## Band gap, effective hole mass and effective electron mass of crystals that contain antimony

This table contains 14 crystals that contain antimony with their band gap, effective hole mass and effective electron mass, calculated with rSCAN in VASP. Before the property calculations, each structure was relaxed with r2SCAN. Unlike the other columns, mean atomic mass does not come from the calculations but from the formula.

| crystal | band gap (eV) | hole mass (mₑ) | electron mass (mₑ) | mean atomic mass (u) |
|---|---|---|---|---|
| Ga3SbAsP (Imm2) | 0.63 | 0.12 | 0.1 | 73 |
| AlGa2SbAs2 (I-4m2) | 0.66 | 0.13 | 0.1 | 73 |
| Al3Ga3Sb5As (P3m1) | 0.36 | 0.15 | 0.1 | 81 |
| Al2GaSb2As (Imm2) | 0.80 | 0.16 | 0.2 | 74 |
| Ga6SbAsP4 (C222) | 1.13 | 0.18 | 0.1 | 62 |
| ScGe2SbTe5 (Cm) | 0.40 | 0.19 | 0.1 | 106 |
| Al4GaSb2As3 (R3m) | 0.40 | 0.20 | 0.1 | 65 |
| B3SbAsP (Imm2) | 0.67 | 0.23 | 0.3 | 43 |
| Ca8BiSb3O2 (Amm2) | 1.20 | 0.27 | 0.2 | 66 |
| Ca4Sb2O (I4/mmm) | 1.23 | 0.29 | 0.2 | 60 |
| Al2Ga2SbP3 (Pm) | 0.82 | 0.31 | 0.3 | 51 |
| Rb2AgSbCl6 (Fm-3m) | 1.58 | 0.39 | 0.4 | 61 |
| Rb2CuSbCl6 (Fm-3m) | 0.86 | 0.41 | 0.4 | 57 |
| Rb2NaSbCl6 (Fm-3m) | 3.40 | 2.19 | 0.6 | 53 |

Effective hole mass: maximum 2.19 mₑ for Rb2NaSbCl6, minimum 0.12 mₑ for Ga3SbAsP. Crystals with a larger effective electron mass tend to have a larger effective hole mass. The tendency does not hold for Al2GaSb2As compared with Al4GaSb2As3. Although Al2GaSb2As has the larger effective electron mass (0.2 mₑ, against 0.1 mₑ for Al4GaSb2As3), its effective hole mass of 0.16 mₑ is smaller than the 0.20 mₑ of Al4GaSb2As3. A further exception is B3SbAsP, which has the larger effective electron mass (0.3 mₑ against 0.2 mₑ for Ca4Sb2O), yet its effective hole mass is smaller than that of Ca4Sb2O (0.23 mₑ against 0.29 mₑ). For the 3 entries that contain chlorine, the mean effective hole mass is 1.00 mₑ. It is 0.20 mₑ for all other entries.